### Band gaps for a set of crystals of four elements

For 8 crystals of four elements I computed the band gaps with PBEsol+D3 in SIESTA, and the results are collected in the table below. The crystal structures were relaxed beforehand with PBE. The mean atomic mass is included for reference and follows from the formula, not from any calculation.

| crystal | structure | mean atomic mass (u) | band gap (eV) |
|---|---|---|---|
| Zn2HgSn3P6 | P-4m2 | 72.78 | 0.00 |
| AlGa2SbAs2 | Cm | 73.01 | 0.35 |
| Mg2GeSnN4 | Pc | 37.00 | 1.71 |
| Rb2CaMgF6 | Fm-3m | 34.93 | 6.56 |
| Lu3CuTe2S3 | P-62m | 104.43 | 1.43 |
| Na2Bi2TeS3 | Cm | 85.97 | 1.10 |
| Na3AsP2H18 | P-3m1 | 9.33 | 0.00 |
| CuBiSCl2 | Cmcm | 75.10 | 0.65 |

Comparing the band gap with the mean atomic mass row by row, no consistent pattern shows up.